## Net spin moment per atom, work function and density of states near the Fermi level for a set of sheets that contain cobalt

The following table gives calculated values of net spin moment per atom, work function and density of states near the Fermi level for 7 sheets that contain cobalt. All values were obtained with PBE in SIESTA.

```
crystal   net moment per atom (μB)  work function (eV)  DOS within 0.2 eV of the Fermi level (states/eV per atom)
FeCoO4                         0.5                 7.5                                                       0.58
CoPd5Cl2                       0.6                 5.7                                                       1.19
CoPd5Br2                       0.6                 5.2                                                       1.23
CoSb2S4                        0.2                 4.6                                                       0.44
CoPd5I2                        0.5                 4.5                                                       1.24
CoSb2Se4                       0.2                 4.3                                                       0.57
CoSb2Te4                       0.2                 3.9                                                       0.50
```

CoPd5I2 stands at the upper end of the range, with a density of states near the Fermi level of 1.24 states/eV per atom, and CoSb2S4 at the lower end, with 0.44 states/eV per atom. As a rule, though with some exceptions, the crystals with a higher density of states near the Fermi level are also those with a larger net spin moment per atom. CoPd5I2 departs from this trend. Its density of states near the Fermi level is higher than that of CoPd5Cl2 (1.24 states/eV per atom against 1.19 states/eV per atom), yet its net spin moment per atom is smaller (0.5 μB against 0.6 μB).